The unnamed code was used to calculate the bulk modulus, formation energy, electron–phonon coupling constant and lattice parameter a of 9 crystals of space group I4/mcm with PBEsol, and the results were entered in the table.

\begin{tabular}{lrrrr}
\hline
crystal & bulk modulus (GPa) & formation energy (eV/atom) & electron–phonon coupling λ & a (Å) \\
\hline
CuIr2 & 284 & 0.434 & 1.565 & 6.11 \\
Al5Ni & 102 & -0.254 & 0.245 & 6.16 \\
Ta2Ni & 234 & -0.253 & 0.617 & 6.16 \\
Al5Co & 108 & -0.271 & 0.257 & 6.20 \\
Al5Pd & 100 & -0.321 & 0.265 & 6.33 \\
In2Ni & 91 & -0.153 & 0.398 & 6.34 \\
Al5Pt & 110 & -0.434 & 0.249 & 6.35 \\
In2Rh & 94 & -0.347 & 0.571 & 6.37 \\
In2Ir & 116 & -0.150 & 0.632 & 6.43 \\
\hline
\end{tabular}

Of the crystals listed, CuIr2 had the largest electron–phonon coupling constant, 1.565, and Al5Ni had the smallest electron–phonon coupling constant, 0.245. The table showed a tendency for crystals of higher formation energy to have a larger electron–phonon coupling constant. The tendency did not hold for Al5Ni and In2Rh. With a higher formation energy (−0.254 eV/atom against −0.347 eV/atom), Al5Ni nevertheless had the smaller electron–phonon coupling constant of the two (0.245 against 0.571). Averaged over the 4 crystals that contain aluminium, the electron–phonon coupling constant was 0.254, and over the rest 0.757. In the series Al5Ni 0.245, Al5Pd 0.265, Al5Pt 0.249, replacing one element by the next down the same group did not shift the electron–phonon coupling constant in a single direction.